Calculated electron affinity, minimum direct gap and ionisation energy for films that contain carbon

All values in this table were calculated with r2SCAN, using the unnamed plane-wave code. It covers the electron affinity, minimum direct gap and ionisation energy of 9 films that contain carbon.

| crystal | crystal structure | film | electron affinity (eV) | minimum direct gap (eV) | ionisation energy (eV) |
|---|---|---|---|---|---|
| In2CS(11-20) | R3m | 11.5 Å | 4.331 | 0.57 | 4.86 |
| Sc2SeC(11-20) | R3m | 7.6 Å | 2.740 | 1.32 | 3.95 |
| Al4C3(11-20) | R-3m | 6.6 Å | 3.136 | 1.96 | 4.87 |
| GeC(10-10) | wurtzite | 11.3 Å, H-capped | 1.529 | 2.95 | 4.48 |
| Hf2CN4(10-11) | P-3m1 | 11.3 Å | 2.691 | 3.21 | 5.74 |
| SiC(10-10) | wurtzite | 21.4 Å, H-capped | 2.284 | 3.31 | 5.09 |
| MgCN2(11-20) | P6_3/mmc | 4.9 Å | 1.852 | 3.34 | 5.11 |
| KCaCO3F(11-20) | P-6m2 | 10.3 Å | 1.289 | 4.71 | 6.00 |
| CsCN(010) | Amm2 | 11.5 Å | 1.080 | 5.29 | 6.01 |

- A larger minimum direct gap mostly went together with a higher ionisation energy.
- Against the tendency, Sc2SeC(11-20) shows a larger minimum direct gap than In2CS(11-20) (1.32 eV vs. 0.57 eV), while its ionisation energy is lower (3.95 eV vs. 4.86 eV).
- The ionisation energy ranged from 3.95 eV for Sc2SeC(11-20) to 6.01 eV for CsCN(010).
- A mean ionisation energy of 5.62 eV was found for the 3 crystals that contain nitrogen, compared with 4.88 eV for the remainder.